The table below lists the density, minimum optical phonon frequency and mean nearest-neighbour distance of 12 crystals that contain gold, which I calculated with MACE-MPA-0 in MACE.

| crystal | density (g/cm³) | min. optical phonon at Γ (cm⁻¹) | mean nearest-neighbour distance (Å) |
|---|---|---|---|
| Au3Pd (I4/mmm) | 16.72 | 83.9 | 2.8993 |
| Au2PdSn (P-6m2) | 11.78 | 67.6 | 2.7886 |
| La2Al6AuPt (Cm) | 6.67 | 52.2 | 2.6431 |
| CoAuSn8 (C222) | 8.26 | 39.8 | 2.7201 |
| MgAlAu2 (P6_3/mmc) | 10.13 | 36.4 | 2.7163 |
| AuPtSn6Bi2 (C2) | 9.51 | 31.3 | 2.8586 |
| Cu3AuSn4 (P2/m) | 8.71 | 30.4 | 2.6625 |
| Ga4In2Au3 (P-3m1) | 9.39 | 25.9 | 2.7035 |
| AgAu3Bi4O8 (Imm2) | 9.30 | 21.7 | 2.1077 |
| Th2AlAu3 (P-6m2) | 12.98 | −28.8 | 2.9096 |
| AuSbP2O7 (C2) | 5.26 | −30.4 | 1.6759 |
| ZnGaAuO4 (R3m) | 7.64 | −192.4 | 2.0276 |

In terms of density, Au3Pd was at the top with 16.72 g/cm³ and AuSbP2O7 at the bottom with 5.26 g/cm³. There was a general tendency for a higher density to go with a larger mean nearest-neighbour distance. This did not hold for Ga4In2Au3 compared with CoAuSn8. With a higher density of 9.39 g/cm³ against 8.26 g/cm³, Ga4In2Au3 still had a smaller mean nearest-neighbour distance, 2.7035 Å against 2.7201 Å. For the 3 crystals that contain oxygen, the density averaged 7.40 g/cm³, compared with 10.46 g/cm³ for the remaining ones. The table of phonon frequencies used negative values to mark imaginary frequencies. A structure with one of these was not stable as it stood.